# Computed lattice parameter a and density for crystals with the fluorite structure

Using VASP 6.6.1 at the PBE level, I obtained the lattice parameter a and density of 12 crystals with the fluorite structure, as listed below. The column of mean atomic mass needs no calculation, since the formula determines it.

| crystal | a (Å) | mean atomic mass (u) | density (g/cm³) |
|---|---|---|---|
| ScTe2 | 7.14 | 100.05 | 5.47 |
| KSi2 | 6.98 | 31.76 | 1.86 |
| MoSb2 | 6.60 | 113.16 | 7.85 |
| SnP2 | 6.45 | 60.22 | 4.45 |
| BaF2 | 6.28 | 58.44 | 4.71 |
| TaGa2 | 6.23 | 106.80 | 8.77 |
| InPd2 | 6.21 | 109.22 | 9.10 |
| AgPd2 | 6.15 | 106.90 | 9.15 |
| MoS2 | 5.95 | 53.36 | 5.06 |
| CuRh2 | 5.69 | 89.79 | 9.69 |
| CuOs2 | 5.67 | 148.00 | 16.17 |
| ReF2 | 5.28 | 74.74 | 10.11 |

The lattice parameter a ranges from 5.28 Å for ReF2 up to 7.14 Å for ScTe2. Crystals with a higher density mostly have a smaller lattice parameter a. The tendency does not hold for ScTe2 and SnP2: although the density of ScTe2 (5.47 g/cm³) is higher than that of SnP2 (4.45 g/cm³), the lattice parameter a of ScTe2 (7.14 Å) is larger than that of SnP2 (6.45 Å). Comparing TaGa2 with MoS2 gives another exception: although TaGa2 has the higher density, 8.77 g/cm³ against 5.06 g/cm³, its lattice parameter a (6.23 Å) is larger than that of MoS2 (5.95 Å).